## Comparing entropy at 298 K, refractive index and basal-plane thermal expansion coefficient at 300 K across crystals that contain lutetium

The table gives calculated entropy at 298 K, refractive index and basal-plane thermal expansion coefficient at 300 K for 6 crystals that contain lutetium. The calculations were done in VASP at the PBEsol level.

| crystal | entropy at 298 K (J/(K·mol of atoms)) | long-wavelength refractive index | basal-plane thermal expansion coefficient at 300 K (×10⁻⁶/K) |
|---|---|---|---|
| LuYP2O8 (I-4m2) | 16.11 | 1.8 | 4.25 |
| LuPO4 (I4_1/amd) | 16.57 | 1.8 | 4.16 |
| LuScP2O8 (I-4m2) | 15.42 | 1.9 | 4.77 |
| Lu2VPO8 (I-4m2) | 18.63 | 2.0 | 2.87 |
| KLuS2 (R-3m) | 33.09 | 2.3 | 11.96 |
| CsLuS2 (R-3m) | 37.58 | 2.3 | 13.46 |

Most of the time, the crystals whose refractive index is higher are also the ones whose entropy at 298 K is higher. This does not hold for LuScP2O8 and LuPO4, though: the refractive index of LuScP2O8 is higher (1.9 compared with 1.8), yet its entropy at 298 K is lower than that of LuPO4 (15.42 J/(K·mol of atoms) compared with 16.57 J/(K·mol of atoms)).